Maximum shift of a host atom and defect formation energy computed for a set of sulfur vacancies in crystals that contain sulfur

We calculated maximum shift of a host atom and defect formation energy for 9 sulfur vacancies in crystals that contain sulfur. All values come from MACE-MPA-0+D3(BJ) calculations carried out in MACE 0.3.16.

\begin{tabular}{lrrrr}
\hline
crystal & crystal structure & defect & max. shift of a host atom (Å) & defect formation energy (eV) \\
\hline
In4Se3S & P3m1 & S vacancy, cell of 31 atoms & 0.2 & 2.74 \\
MgHgS2 & R3m & S vacancy (next to 1 Hg and 3 Mg), cell of 27 atoms & 1.3 & 2.69 \\
TiS2 & – & S vacancy, sheet, cell of 47 atoms & 0.4 & -0.39 \\
HfSn3SeS7 & R3m & S vacancy (site 1 of 3), cell of 23 atoms & 0.4 & 1.92 \\
CuBiSCl2 & Cmcm & S vacancy, cell of 29 atoms & 1.0 & 2.93 \\
Mo4Te3Se4S & P3m1 & S vacancy, cell of 47 atoms & 0.2 & 3.47 \\
Sn4Se3S5 & Cm & S vacancy (site 1 of 4), cell of 23 atoms & 0.4 & 1.83 \\
Zn4CdS5 & R3m & S vacancy (site 2 of 5), cell of 29 atoms & 0.6 & 4.04 \\
Bi2SO2 & I4/mmm & S vacancy, cell of 24 atoms & 0.1 & 2.49 \\
\hline
\end{tabular}

Sorting the crystals by defect formation energy does not bring any clear order into their maximum shifts of a host atom.

All defects considered here are neutral. Their energies refer to atoms exchanged with the pure elements.